# Calculated Fermi velocity and density of states near the Fermi level for crystals that contain nitrogen

The following table gives calculated Fermi velocity and density of states near the Fermi level for 12 crystals that contain nitrogen. The calculations used PBEsol and were carried out with CP2K 2026.2. Prior to these calculations, all structures had been relaxed using r2SCAN. The mean atomic mass is not a calculated result. It follows directly from the chemical formula.

<table>
<tr><th>crystal</th><th>structure</th><th>mean Fermi velocity (×10⁵ m/s)</th><th>mean atomic mass (u)</th><th>DOS within 0.2 eV of the Fermi level (states/eV per atom)</th></tr>
<tr><td>Ta2CN</td><td>P4/mmm</td><td>9.71</td><td>97</td><td>0.367</td></tr>
<tr><td>Hf2CN</td><td>R3m</td><td>5.25</td><td>96</td><td>0.321</td></tr>
<tr><td>ZrN</td><td>rock salt</td><td>10.33</td><td>53</td><td>0.330</td></tr>
<tr><td>TaN</td><td>zinc blende</td><td>3.99</td><td>97</td><td>0.665</td></tr>
<tr><td>ZrTiN2</td><td>R-3m</td><td>6.80</td><td>42</td><td>0.394</td></tr>
<tr><td>Ta2CN</td><td>P3m1</td><td>3.63</td><td>97</td><td>0.606</td></tr>
<tr><td>Nb2CN</td><td>Imm2</td><td>3.51</td><td>53</td><td>0.495</td></tr>
<tr><td>TiTaCN</td><td>P4/mmm</td><td>7.98</td><td>64</td><td>0.345</td></tr>
<tr><td>TiCoN2</td><td>P3m1</td><td>2.90</td><td>34</td><td>0.495</td></tr>
<tr><td>TiNbN2</td><td>P-6m2</td><td>2.44</td><td>42</td><td>0.616</td></tr>
<tr><td>MgTaN2</td><td>P4/mmm</td><td>9.58</td><td>58</td><td>0.173</td></tr>
<tr><td>TiN</td><td>rock salt</td><td>7.19</td><td>31</td><td>0.414</td></tr>
</table>

- As a tendency, the Fermi velocity is lower for crystals whose density of states near the Fermi level is higher.
- The tendency does not hold for Ta2CN (P4/mmm) and Hf2CN. Although the density of states near the Fermi level of Ta2CN (P4/mmm) is higher (0.367 states/eV per atom compared with 0.321 states/eV per atom), its Fermi velocity, 9.71 ×10⁵ m/s, is higher than that of Hf2CN, 5.25 ×10⁵ m/s.
- TaN and TiCoN2 also do not follow the tendency. The density of states near the Fermi level of TaN is 0.665 states/eV per atom and that of TiCoN2 is 0.495 states/eV per atom, so TaN has the higher density of states near the Fermi level. Its Fermi velocity, however, is 3.99 ×10⁵ m/s, which is higher than the 2.90 ×10⁵ m/s of TiCoN2.
- Values of the Fermi velocity lie between 2.44 ×10⁵ m/s, for TiNbN2, and 10.33 ×10⁵ m/s, for ZrN.